# Calculated formation energy and volume per atom of crystals that contain zinc

This table covers 7 crystals that contain zinc. The columns give formation energy and volume per atom, calculated with PBE in VASP 6.6.1.

| crystal | structure | formation energy (eV/atom) | volume per atom (Å³) |
|---|---|---|---|
| MgZnCd2O4 | Cm | -1.51 | 14.5 |
| Zn4Ge3SnO12 | Cm | -1.49 | 14.9 |
| PrTbZnNi2 | C2/m | -0.39 | 20.2 |
| Li2ZnSeO | P4/mmm | -1.32 | 12.9 |
| Ba7SrZn4S12 | Pm | -1.66 | 27.0 |
| CaZnCd2O4 | P1 | -1.56 | 16.0 |
| Mg4Zn3O7 | Imm2 | -2.12 | 9.9 |

Here the formation energy says little about the volume per atom. No clear trend is seen. The formation energy is highest for PrTbZnNi2 (-0.39 eV/atom) and lowest for Mg4Zn3O7 (-2.12 eV/atom).